Below are calculated values of the density and volume per atom for 6 crystals that contain beryllium, obtained with PBEsol0 in VASP. The mean atomic mass is not a result of the calculations but follows directly from the formula.

```
crystal        structure  density (g/cm³)  mean atomic mass (u)  volume per atom (Å³)
Be2SiSnSb4           I-4              5.3                 81.48                25.455
BeCu2GeTe4           I-4              6.0                 89.89                24.826
Be2SiSnSb2As2         P1              5.1                 69.77                22.562
BeCu2GeTe2Se2         C2              5.8                 77.73                22.226
Be2SiSnAs4           I-4              4.8                 58.06                19.958
BeCu2GeSe4           I-4              5.5                 65.58                19.730
```

Be2SiSnSb4 stands out with the largest volume per atom, 25.455 Å³, whereas the smallest value, 19.730 Å³, is found for BeCu2GeSe4. The volume per atom tends to follow the mean atomic mass, being larger for most crystals whose mean atomic mass is higher. BeCu2GeTe4 and Be2SiSnSb4 go against this tendency: with a mean atomic mass of 89.89 u, BeCu2GeTe4 exceeds Be2SiSnSb4 (81.48 u) in this respect, yet its volume per atom, 24.826 Å³, is smaller than that of Be2SiSnSb4, 25.455 Å³.